## Table of minimum direct gaps for crystals that contain magnesium

Here we look at 10 crystals that contain magnesium. The table shows their minimum direct gaps. We calculated these values with WC, using FLEUR MaX-R8.1. Before these calculations, the structures were relaxed. The method used for that step was PBEsol. The mean atomic mass is not a calculated result. It follows directly from the chemical formula.

```
crystal	mean atomic mass (u)	minimum direct gap (eV)
BaMg2Sb2 (P-3m1)	85.89	1.55
CaMg2As2 (P-3m1)	47.71	1.57
Mg3PbSe4 (P-43m)	74.50	1.78
Mg3CdSe4 (P-43m)	62.65	1.90
CaMgSO (R3m)	28.11	2.13
CaMgTe2 (P3m1)	79.90	2.29
MgTiO3 (cubic perovskite)	24.03	2.31
MgH2 (Imma)	8.77	3.10
Mg3ZnO4 (C2/m)	25.29	3.67
Mg3CdF8 (Cmmm)	28.11	5.29
```

There is a tendency in the table. Crystals with a larger minimum direct gap generally show a lower mean atomic mass. It holds for most crystals, but not necessarily for all. Take CaMgTe2 and CaMg2As2 as a counterexample. Their minimum direct gap values are 2.29 eV and 1.57 eV. Their mean atomic mass values are 79.90 u and 47.71 u. So CaMgTe2 has the larger minimum direct gap, but its mean atomic mass is higher.